## Calculated values of distance to the site's neighbours and change in volume per atom across point defects in crystals that contain sulfur

Using Stillinger-Weber as implemented in LAMMPS 22 Jul 2025, we computed the distance to the site's neighbours and change in volume per atom of 11 point defects in crystals that contain sulfur. The table below summarizes these values.

| crystal | crystal structure | defect | mean distance to neighbours (Å) | change in volume (%) |
|---|---|---|---|---|
| CdHg2Se2S | Cmc2_1 | Te-doped, cell of 36 atoms | 2.7391 | 1.7 |
| Cd3SeS2 | Imm2 | Te-doped, cell of 30 atoms | 2.7253 | 2.2 |
| Cd5Se2S3 | R3m | Te-doped, cell of 30 atoms | 2.7219 | 1.4 |
| ZnCdSeS | R3m | Te-doped, cell of 28 atoms | 2.6501 | 1.6 |
| CdHgS2 | R3m | Se-doped, cell of 28 atoms | 2.5985 | 0.8 |
| ZnS | wurtzite | 25% Te | 2.5945 | 12.4 |
| Hg2SeS | P3m1 | Cd-doped, cell of 36 atoms | 2.5483 | −0.1 |
| Cd3TeSeS | P3m1 | Zn-doped, cell of 36 atoms | 2.5207 | −1.2 |
| ZnCd2S3 | P3m1 | Hg-doped, cell of 24 atoms | 2.5142 | 0.2 |
| Cd6SeS5 | Cm | Zn-doped, cell of 36 atoms | 2.4346 | −1.1 |
| Cd3Hg2SeS4 | I-4m2 | Zn-doped, cell of 30 atoms | 2.3992 | −1.4 |

The distance to the site's neighbours ranges from 2.3992 Å for Zn-doped Cd3Hg2SeS4 up to 2.7391 Å for Te-doped CdHg2Se2S. As a rule, though not without exceptions, a larger change in volume per atom goes along with a larger distance to the site's neighbours in this set. Compare ZnS with 25% Te with Te-doped Cd5Se2S3. The change in volume per atom is larger for ZnS with 25% Te (12.4 % against 1.4 %), but the distance to the site's neighbours of ZnS with 25% Te is smaller (2.5945 Å against 2.7219 Å).